### Calculated minimum direct gap, electron affinity and ionisation energy of films with (010) faces

SIESTA calculations with BLYP provided the minimum direct gap, electron affinity and ionisation energy of the 10 films with (010) faces in the table. The structures used here had been relaxed previously with a separate method, PBEsol.

\begin{tabular}{lrrrrr}
\hline
crystal & crystal structure & film & minimum direct gap (eV) & electron affinity (eV) & ionisation energy (eV) \\
\hline
YTaO4(010) & P2/c & 5.4 Å & 4.7 & 2.599 & 7.3 \\
GeSnO4(010) & Cmmm & 9.8 Å & 0.9 & 6.041 & 6.9 \\
ZrHfO4(010) & Pmmn & 7.1 Å & 3.5 & 2.047 & 5.5 \\
ZrTiPb2O6(010) & Amm2 & 8.0 Å & 2.9 & 2.228 & 5.0 \\
Ga3SbAs2(010) & Cc & 7.1 Å & 1.1 & 3.458 & 4.4 \\
Sc2AlInN4(010) & Cm & 7.8 Å & 0.5 & 3.010 & 3.5 \\
ScAlN2(010) & C2/m & 6.0 Å & 1.4 & 2.021 & 3.4 \\
Ta2WMoN4(010) & Cm & 6.1 Å & 0.2 & 3.197 & 3.4 \\
Sc3AlN4(010) & C2/m & 7.7 Å & 0.6 & 2.293 & 2.9 \\
TaNO(010) & P2\_1/c & 7.5 Å & 0.7 & 2.111 & 2.8 \\
\hline
\end{tabular}

In general, the ionisation energy is higher where the minimum direct gap is larger. TaNO(010) and Ta2WMoN4(010) are one exception. TaNO(010) has the larger minimum direct gap of the two, 0.7 eV compared with 0.2 eV, while its ionisation energy, 2.8 eV, is lower than that of Ta2WMoN4(010), 3.4 eV. The tendency is also not followed by ZrTiPb2O6(010) relative to GeSnO4(010): with a larger minimum direct gap (2.9 eV as opposed to 0.9 eV), ZrTiPb2O6(010) has a lower ionisation energy (5.0 eV as opposed to 6.9 eV).